**Calculated defect formation energy, outward shift of the neighbours and maximum shift of a host atom of point defects in crystals that contain germanium**

The following table contains the calculated defect formation energy, outward shift of the neighbours and maximum shift of a host atom for 15 point defects in crystals that contain germanium. All values were obtained with PET-MAD-S 1.6 in UPET.

| crystal | crystal structure | defect | defect formation energy (eV) | mean outward shift of neighbours (Å) | max. shift of a host atom (Å) |
|---|---|---|---|---|---|
| Si7GeSn2 | Imm2 | Si vacancy (site 4 of 7), cell of 29 atoms | 2.20 | -0.596 | 2.313 |
| SiGe3 | Cm | Ge vacancy (site 3 of 9), cell of 35 atoms | 3.17 | -0.349 | 0.587 |
| GeSn3C2 | I-4m2 | C vacancy, cell of 29 atoms | -0.95 | -0.037 | 0.573 |
| SiGe4 | C2/m | Ge vacancy (site 4 of 4), cell of 29 atoms | 2.69 | -0.378 | 0.450 |
| Si3GeSnC3 | Pmm2 | Sn vacancy, cell of 31 atoms | -0.20 | 0.156 | 0.423 |
| SiGe9 | R3m | Ge vacancy (site 7 of 9), cell of 29 atoms | 2.73 | -0.336 | 0.409 |
| SiGe15 | Pm | Ge vacancy (site 2 of 15), cell of 31 atoms | 2.57 | -0.305 | 0.350 |
| SiGe7 | Cm | Si vacancy, cell of 31 atoms | 2.51 | -0.260 | 0.341 |
| Pd6Si2Ge | P-62m | Pd vacancy (4-fold site), cell of 26 atoms | 1.32 | -0.111 | 0.255 |
| Si2Ge9Sn | P3m1 | Sn-on-Ge antisite (site 5 of 9), cell of 36 atoms | 0.28 | 0.133 | 0.135 |
| TaGe2 | P6_222 | Ta-on-Ge antisite, cell of 27 atoms | 1.59 | 0.015 | 0.131 |
| Ge2SnTe2Se | P3m1 | Ge-on-Se antisite, cell of 24 atoms | 1.66 | -0.109 | 0.128 |
| GeSn | zinc blende | Sn-on-Ge antisite, cell of 32 atoms | 0.15 | 0.125 | 0.125 |
| Cu2GeSe3 | Cc | Cu-on-Ge antisite, cell of 36 atoms | 0.21 | -0.046 | 0.102 |
| Si2GeC | P3m1 | Si-on-Ge antisite (site 2 of 2), cell of 32 atoms | -0.28 | -0.034 | 0.038 |

The largest outward shift of the neighbours in the set belonged to the Sn vacancy in Si3GeSnC3, at 0.156 Å, while the Si vacancy in Si7GeSn2 had the smallest outward shift of the neighbours, at -0.596 Å. When the crystals were compared pairwise, the one with the higher defect formation energy usually had the smaller outward shift of the neighbours. Compared with the C vacancy in GeSn3C2, the Sn-on-Ge antisite in Si2Ge9Sn had a higher defect formation energy (0.28 eV against -0.95 eV) but a larger outward shift of the neighbours (0.133 Å against -0.037 Å), contrary to the trend. The mean outward shift of the neighbours was 0.028 Å among the 3 crystals that contain carbon and -0.185 Å among those that did not.